I calculated the Debye temperature, bulk modulus, shear modulus and Poisson's ratio of 16 crystals that contain antimony with PBEsol, using the unnamed plane-wave code, and the values are collected in the table below.

```
crystal              elastic Debye temperature (K)  bulk modulus (GPa)  shear modulus (GPa)  Poisson's ratio
In5SbAs3P (R3m)                             229.64               53.91                24.55           0.3023
BaNa2CdSb2 (Pmc2_1)                         178.92               29.92                13.85           0.2996
GaIn2SbAs2 (I-4m2)                          234.23               53.40                25.79           0.2920
Al2GaInB2Sb6 (C2)                           273.32               61.05                31.51           0.2798
Ga4In3Sb7 (R3m)                             218.89               46.63                24.23           0.2786
Mg2BiSb3O12 (Cmm2)                          534.63              161.66                86.18           0.2737
Ga2InSb3 (C222)                             226.46               47.87                25.62           0.2729
Al3SbAsP (Pmm2)                             370.60               68.97                37.08           0.2720
La2SbTe3 (P4/nmm)                           227.88               60.71                32.83           0.2709
Al7Sb3As4 (R3m)                             328.44               62.27                33.83           0.2700
Mg2Sb3AsO12 (Cmm2)                          624.38              177.34               100.95           0.2608
AlGa3Sb3P (R3m)                             287.87               57.95                33.39           0.2583
Ga4SbAs2P (P3m1)                            314.07               65.50                38.04           0.2567
Ga6Sb3AsP2 (Pmm2)                           306.09               63.28                37.58           0.2522
Zn2Ge2SbP3 (C2)                             360.74               73.07                43.59           0.2512
Ga2SbP (I-42d)                              325.07               66.09                40.79           0.2441
```

As far as I can see, shear modulus tends to drop as Poisson's ratio rises in this set. One case that goes against this is Mg2BiSb3O12 and AlGa3Sb3P: Mg2BiSb3O12 has the higher Poisson's ratio of the two (0.2737 against 0.2583), yet its shear modulus of 86.18 GPa is higher than the 33.39 GPa of AlGa3Sb3P. I averaged the Poisson's ratio separately: 0.2851 for the 5 crystals that contain indium, and 0.2645 for the rest. With a Poisson's ratio of 0.2737, Mg2BiSb3O12 is close to Al3SbAsP at 0.2720. Their shear moduli, though, are 86.18 GPa and 37.08 GPa.